# Band gaps for a set of crystals that contain nitrogen

We calculate the band gaps of 11 crystals that contain nitrogen with PBEsol, using FLEUR, and collect the values in the table below. The column for mean atomic mass comes from the formula alone and not from the calculations.

```
crystal   structure  band gap (eV)  mean atomic mass (u)
YGaN2        Pmc2_1            1.2                    47
ZrTiMoN3       I4mm            0.0                    46
AlGaInN3       P2_1            1.7                    42
B6PN5            R3            3.5                    14
AlN        P6_3/mmc            3.3                    20
YSc2InN4       P2/m            0.7                    44
Hf2Nb2N3        R3m            0.0                    84
Ta2Nb5N7       C2/m            0.0                    66
RuMoN2        P-3m1            0.0                    56
YScInN3        P3m1            1.1                    48
CrMo3N4       P-6m2            0.0                    49
```

The band gap and the mean atomic mass largely run against each other: a larger band gap usually comes with a lower mean atomic mass. Compared with YSc2InN4, YGaN2 has a larger band gap, 1.2 eV against 0.7 eV, but a mean atomic mass that is higher, 47 u against 44 u.